### Results for crystals of two elements: mean nearest-neighbour distance, formation energy, Poisson's ratio and shear modulus

This table collects mean nearest-neighbour distance, formation energy, Poisson's ratio and shear modulus for 9 crystals of two elements, all obtained from rev-vdW-DF2 calculations in VASP 6.6.1.

| crystal | mean nearest-neighbour distance (Å) | formation energy (eV/atom) | Poisson's ratio | shear modulus (GPa) |
|---|---|---|---|---|
| GaTe (R3m) | 2.572 | -0.324 | 0.23 | 15.84 |
| PtTe2 (CdI2 type) | 2.721 | -0.376 | 0.26 | 34.69 |
| GeSe (Pnma) | 2.584 | -0.247 | 0.24 | 18.57 |
| TlI (CsCl type) | 3.638 | -0.856 | 0.30 | 9.70 |
| InSe (R3m) | 2.673 | -0.483 | 0.27 | 14.27 |
| SnS (Pnma) | 2.648 | -0.600 | 0.24 | 20.74 |
| CoI2 (CdI2 type) | 2.652 | -0.327 | 0.30 | 13.43 |
| BP (P-6m2) | 1.853 | -0.015 | 0.23 | 46.66 |
| GeS (rock salt) | 2.705 | -0.352 | 0.20 | 50.45 |

The mean nearest-neighbour distance is largest for TlI, at 3.638 Å, and smallest for BP, at 1.853 Å. The formation energy and the mean nearest-neighbour distance tend to move in opposite directions. Where the formation energy is higher, the mean nearest-neighbour distance is mostly smaller. One exception is GeS against SnS: GeS has the higher formation energy (-0.352 eV/atom against -0.600 eV/atom), yet its mean nearest-neighbour distance is larger (2.705 Å against 2.648 Å).